Crystals that contain tantalum, calculated volume per atom and elastic constant C33

The volume per atom and elastic constant C33 of 10 crystals that contain tantalum were calculated with PBEsol, using the unnamed code, and are given in the table.

```
crystal              volume per atom (Å³)  C33 (GPa)
Ta2NbRu3 (P4/mmm)                    15.6     348.54
Ta2MoN3 (P-62m)                      11.0     650.07
TiTaVN3 (P-6)                        10.2     659.48
Hf2Ta3C5 (R-3m)                      11.4     559.00
Ta3W2N5 (P-6m2)                      10.4     757.27
TiTaAl2 (P4/mmm)                     16.1     208.64
TaW2N3 (P-62m)                       10.2     794.06
Ta2NbMo3 (P4/mmm)                    16.3     417.56
TaNbSe8 (P422)                       22.0     136.55
Ti3Ta3SiGe2 (P-62m)                  15.8     262.97
```

- A larger volume per atom generally goes with a lower elastic constant C33 here, though not in every case.
- Compare Ta2NbMo3 and Ti3Ta3SiGe2. Ta2NbMo3 has a larger volume per atom (16.3 Å³ vs 15.8 Å³), but its elastic constant C33 is higher: 417.56 GPa vs 262.97 GPa.
- Crystals that contain nitrogen (4 of them) average 715.22 GPa in elastic constant C33. The others average 322.21 GPa.
- Elastic constant C33 spans from 136.55 GPa for TaNbSe8 to 794.06 GPa for TaW2N3.